Calculated maximum zone-centre phonon frequency without LO shift, minimum optical phonon frequency, shear modulus and formation energy for 8 crystals that contain molybdenum. Method: MACE-MPA-0. Code: MACE.

| crystal | structure | max. phonon at Γ, no LO shift (cm⁻¹) | min. optical phonon at Γ (cm⁻¹) | shear modulus (GPa) | formation energy (eV/atom) |
|---|---|---|---|---|---|
| FeMoP2 | P-3m1 | 358.24 | 162.92 | 102 | -0.530 |
| Zr2InMo2Te8 | Imm2 | 201.69 | 39.76 | 22 | -0.495 |
| FeMo3N4 | P2/m | 632.17 | 54.52 | 155 | -0.297 |
| TiRu2Mo | P4/mmm | 266.77 | 106.59 | 105 | -0.291 |
| Nb2WMo2 | Fmm2 | 233.43 | 71.38 | 85 | -0.045 |
| Co4WMo | F-43m | 325.43 | 28.93 | 102 | 0.031 |
| PdMoSi | half-Heusler | 271.71 | 218.28 | 46 | 0.120 |
| MoPb2 | P6_222 | 129.62 | 40.98 | 31 | 0.749 |

Crystals with a higher maximum zone-centre phonon frequency without LO shift mostly have a higher shear modulus too. Not without exceptions. Compare FeMoP2 and TiRu2Mo. FeMoP2 has the higher maximum zone-centre phonon frequency without LO shift, 358.24 cm⁻¹ against 266.77 cm⁻¹. But its shear modulus is lower, 102 GPa against 105 GPa. The shear modulus of FeMo3N4 is the highest here, 155 GPa. That of Zr2InMo2Te8 is the lowest, 22 GPa. Similar maximum zone-centre phonon frequency without LO shift, different shear modulus: TiRu2Mo (266.77 cm⁻¹, 105 GPa) and PdMoSi (271.71 cm⁻¹, 46 GPa).